Table of density of states near the Fermi level and maximum zone-centre phonon frequency without LO shift for crystals that contain nickel

The table lists the density of states near the Fermi level and maximum zone-centre phonon frequency without LO shift of 10 crystals that contain nickel. All values were calculated with r2SCAN in VASP 6.6.1.

| crystal | DOS within 0.2 eV of the Fermi level (states/eV per atom) | max. phonon at Γ, no LO shift (cm⁻¹) |
|---|---|---|
| InNiSn (half-Heusler) | 0.343 | 179.1 |
| NiBi (NiAs type) | 0.620 | 209.9 |
| Ni2SiGe (Heusler) | 0.368 | 225.2 |
| Ni2CuSn (Heusler) | 0.518 | 228.2 |
| Ni3Sb (Cu3Au type) | 0.844 | 249.3 |
| NiSn (NiAs type) | 0.506 | 256.2 |
| Ni3Pt (Cu3Au type) | 1.249 | 260.4 |
| VNiSi (half-Heusler) | 1.111 | 331.4 |
| Ni2Si (antifluorite) | 0.673 | 405.1 |
| NiN (zinc blende) | 0.871 | 560.7 |

Ni3Pt has the highest density of states near the Fermi level in the table, 1.249 states/eV per atom. InNiSn has the lowest density of states near the Fermi level, 0.343 states/eV per atom. As a rule, the maximum zone-centre phonon frequency without LO shift is higher where the density of states near the Fermi level is higher. The rule is not strict. Compare NiBi and NiSn. The density of states near the Fermi level of NiBi is higher: 0.620 states/eV per atom against 0.506 states/eV per atom. But its maximum zone-centre phonon frequency without LO shift is lower: 209.9 cm⁻¹ against 256.2 cm⁻¹. The mean density of states near the Fermi level is 0.456 states/eV per atom for the 3 crystals that contain tin, and 0.819 states/eV per atom for the rest.